We consider 13 crystals of space group P4/mmm. Their minimum direct gap, mean nearest-neighbour distance and density were computed in VASP at the LDA level and are listed below. The column for mean atomic mass is taken from the formula alone, not from the calculations.

| crystal | minimum direct gap (eV) | mean nearest-neighbour distance (Å) | mean atomic mass (u) | density (g/cm³) |
|---|---|---|---|---|
| ScTaPb2O6 | 1.88 | 2.123 | 73.63 | 9.40 |
| Ba4Sn5PbO15 | 1.77 | 2.206 | 63.60 | 7.78 |
| Sr2TiPbO6 | 1.25 | 2.129 | 52.63 | 6.56 |
| Mg2ZrHfO6 | 1.00 | 2.173 | 41.43 | 5.26 |
| TiBr2O | 0.55 | 2.174 | 55.92 | 3.99 |
| K2TaNbO6 | 1.96 | 2.141 | 44.80 | 5.99 |
| ZrHf2Pb3O9 | 2.36 | 2.210 | 80.92 | 9.82 |
| Tl2IBr | 1.09 | 3.302 | 153.89 | 7.07 |
| MgZnO2 | 3.16 | 2.095 | 30.42 | 5.47 |
| TiOF2 | 2.07 | 1.875 | 25.47 | 3.12 |
| Al5GaN6 | 3.36 | 2.004 | 24.06 | 4.81 |
| Li2TaNbO6 | 2.04 | 2.102 | 38.37 | 5.34 |
| BaTi2PbO6 | 1.84 | 2.114 | 53.63 | 7.39 |

The mean atomic mass and the mean nearest-neighbour distance tend to rise together. Where the mean atomic mass is higher, the mean nearest-neighbour distance is mostly larger too. ScTaPb2O6 is an exception. Its mean atomic mass is higher than that of Mg2ZrHfO6 (73.63 u against 41.43 u). Yet its mean nearest-neighbour distance, 2.123 Å, is smaller than that of Mg2ZrHfO6, 2.173 Å. The mean nearest-neighbour distance reaches its maximum for Tl2IBr and its minimum for TiOF2. The two values are 3.302 Å and 1.875 Å.